Below are 13 crystals of three elements. We calculated their Young's modulus, heat capacity at 300 K, Grüneisen parameter and linear thermal expansion coefficient at 300 K with r2SCAN, using VASP 6.6.1.

```
crystal   structure  Young's modulus (GPa)  isobaric heat capacity at 300 K (J/(K·mol of atoms))  Grüneisen parameter at 300 K  linear thermal expansion at 300 K (×10⁻⁶/K)
In2SbAs         R3m                  63.19                                                 24.09                           0.7                                            6
InBiTe2        R-3m                  55.53                                                 25.75                           2.0                                           25
CaCdF4       P4/mmm                 104.34                                                 22.55                           1.8                                           16
TaPtSi         Pnma                 219.89                                                 23.38                           2.3                                            8
Mg4TeSe3      P-43m                  45.07                                                 23.14                           0.6                                            6
Si3GeC4       P-43m                 444.23                                                 14.09                           0.8                                            3
Ti3AlN4       Pm-3m                 488.57                                                 18.61                           2.0                                            7
Mg4Te3Se      P-43m                  39.37                                                 23.41                           0.6                                            6
TlAgS          Pnma                  29.24                                                 24.64                           1.1                                           20
AlGa3O6          R3                 304.04                                                 17.88                           1.4                                            6
IrSbTe        P2_13                 218.38                                                 23.96                           1.5                                            7
Cu3PSe4       P-43m                  70.09                                                 24.05                           1.3                                           12
GaBN2         P-4m2                 446.62                                                 14.04                           1.1                                            4
```

- Compare the Young's modulus and heat capacity at 300 K columns. Mostly, where the Young's modulus is higher, the heat capacity at 300 K is lower.
- Compare In2SbAs (Young's modulus 63.19 GPa, heat capacity at 300 K 24.09 J/(K·mol of atoms)) with Mg4Te3Se (Young's modulus 39.37 GPa, heat capacity at 300 K 23.41 J/(K·mol of atoms)). In2SbAs has the higher Young's modulus, yet the higher heat capacity at 300 K.
- The Young's modulus spans from 29.24 GPa for TlAgS to 488.57 GPa for Ti3AlN4.